Table of distance to the site's neighbours, change in volume per atom and maximum gap near the Fermi level for point defects in crystals that contain sulfur

The values below were calculated, not measured. They cover distance to the site's neighbours, change in volume per atom and maximum gap near the Fermi level for 10 point defects in crystals that contain sulfur and were obtained with r2SCAN+SOC in the unnamed plane-wave code.

| crystal | crystal structure | defect | mean distance to neighbours (Å) | change in volume (%) | max. gap near the Fermi level (eV) |
|---|---|---|---|---|---|
| ZnS | P6_3mc | Be-doped, cell of 32 atoms | 2.17 | -1.77 | 2.862 |
| NbTl3S4 | I-43m | 16.7% Hg | 2.93 | -2.99 | 0.952 |
| Cu2HgGeS4 | Pmn2_1 | Ga-doped, cell of 32 atoms | 2.28 | 0.03 | 0.484 |
| BeAg2SiS4 | I-4 | In-doped, cell of 40 atoms | 2.44 | 2.11 | 2.499 |
| Cu2ZnSnS4 | I-4 | Ga-doped, cell of 40 atoms | 2.31 | 2.27 | 0.414 |
| Ag2S3 | Fdd2 | Cu-doped, cell of 30 atoms | 2.23 | -6.13 | 1.364 |
| CuInS2 | I-42d | 25% Ga | 2.32 | -3.14 | 0.536 |
| CdCu2GeS4 | Pmn2_1 | Ga-doped, cell of 32 atoms | 2.28 | 0.09 | 0.919 |
| AuPS4 | I-4 | Hg-doped, cell of 24 atoms | 2.55 | 3.29 | 1.105 |
| InS | Pnnm | 6.25% Te | 2.83 | 0.90 | 1.170 |

At the top of the range in maximum gap near the Fermi level stood Be-doped ZnS with 2.862 eV, and at the bottom Ga-doped Cu2ZnSnS4 with 0.414 eV. In this set, change in volume per atom and maximum gap near the Fermi level appeared unrelated.